Table of calculated minimum direct gaps for crystals that contain platinum

Listed below are the minimum direct gaps of 12 crystals that contain platinum, as calculated with HSE06 using VASP. The geometries were not relaxed in these calculations but had been optimized earlier with PBE+D3(BJ). Unlike the other columns, the mean atomic mass is not obtained from the calculations but from the formula of each crystal.

```
crystal	mean atomic mass (u)	minimum direct gap (eV)
Zr2PtSnS8 (C2/m)	62.7	1.59
PtSn3S8 (C2/m)	67.3	1.81
PtSn2S6 (P-3m1)	69.4	2.22
PtSnS4 (P-3m1)	73.7	1.99
PtSnS4 (C2/m)	73.7	2.07
PtSnS4 (P2/m)	73.7	1.72
TiPtSe2S2 (P2/m)	77.5	0.80
ZrPtSe2S2 (P3m1)	84.7	1.19
ZrPtSe2S2 (P2/m)	84.7	1.48
PtSnSe2S2 (P2/m)	89.3	1.16
PtSnSe2S2 (Pm)	89.3	1.12
HfPtSe3S (Pm)	107.1	1.15
```

Where the mean atomic mass is higher, the minimum direct gap is mostly smaller. This trend is not followed by PtSnS4 (C2/m) and Zr2PtSnS8. For PtSnS4 (C2/m), the mean atomic mass is 73.7 u and the minimum direct gap is 2.07 eV, while for Zr2PtSnS8 they are 62.7 u and 1.59 eV. Thus the mean atomic mass of PtSnS4 (C2/m) is higher, but its minimum direct gap is larger. The mean minimum direct gap amounts to 1.15 eV for the 6 crystals that contain selenium and to 1.90 eV for all other crystals in the table. Of the crystals listed, PtSn2S6 has the largest minimum direct gap (2.22 eV) and TiPtSe2S2 the smallest minimum direct gap (0.80 eV).